# Calculated ionisation energy, electron affinity and minimum direct gap of films that contain aluminium

Using VASP 6.6.1, the ionisation energy, electron affinity and minimum direct gap were calculated at the PBEsol level for 15 films that contain aluminium, and the values are summarised in the following table.

\begin{tabular}{lrrrrr}
\hline
crystal & crystal structure & film & ionisation energy (eV) & electron affinity (eV) & minimum direct gap (eV) \\
\hline
AlGa2N3(11-20) & P3m1 & 7.9 Å & 5.66 & 3.928 & 1.79 \\
Al2AsP(11-20) & R3m & 17.7 Å & 5.47 & 4.571 & 1.36 \\
Al2Ga3As2P3(100) & Imm2 & 5.9 Å & 5.32 & 5.093 & 0.62 \\
Al4SbAsP2(11-20) & R3m & 4.0 Å & 5.69 & 3.797 & 1.93 \\
Y2AlGaN4(010) & Cm & 3.5 Å & 3.82 & 2.053 & 1.77 \\
Al2O3(010) & Pbcn & 9.6 Å & 6.43 & 3.916 & 2.54 \\
NbAlO4(010) & Pnc2 & 9.2 Å & 7.32 & 4.483 & 2.83 \\
GaAlP2(11-20) & – & 8 Å, P at the surface & 5.58 & 4.366 & 1.62 \\
ScAlTeC(11-20) & R3m & 15.2 Å & 4.57 & 4.109 & 0.52 \\
GaAlN2(110) & – & 8 Å, Al at the surface & 4.40 & 3.428 & 1.74 \\
AlGa2P3(100) & I-4m2 & 5.8 Å & 5.50 & 5.156 & 0.63 \\
Y2Al3Ga5N10(110) & – & 10 Å, Y at the surface & 4.71 & 4.361 & 0.47 \\
Al4GaSb5(11-20) & R3m & 4.4 Å & 5.09 & 3.799 & 1.42 \\
Al2Ga5N7(110) & – & 11 Å, Al at the surface & 5.48 & 3.843 & 1.85 \\
Al5GaO9(0001) & – & 13 Å, Ga at the surface & 6.34 & 2.336 & 4.00 \\
\hline
\end{tabular}

At 4.00 eV, the minimum direct gap of Al5GaO9(0001) is the largest in the set. The smallest value, 0.47 eV, belongs to Y2Al3Ga5N10(110). The minimum direct gap and the ionisation energy broadly increase together across the table. The comparison of Y2AlGaN4(010) with Al2Ga3As2P3(100) runs counter to this trend. Although Y2AlGaN4(010) has the larger minimum direct gap of the two (1.77 eV against 0.62 eV), its ionisation energy is lower (3.82 eV against 5.32 eV). Crystals that contain oxygen, of which there are 3, show a mean minimum direct gap of 3.12 eV, against 1.31 eV for the rest of the table.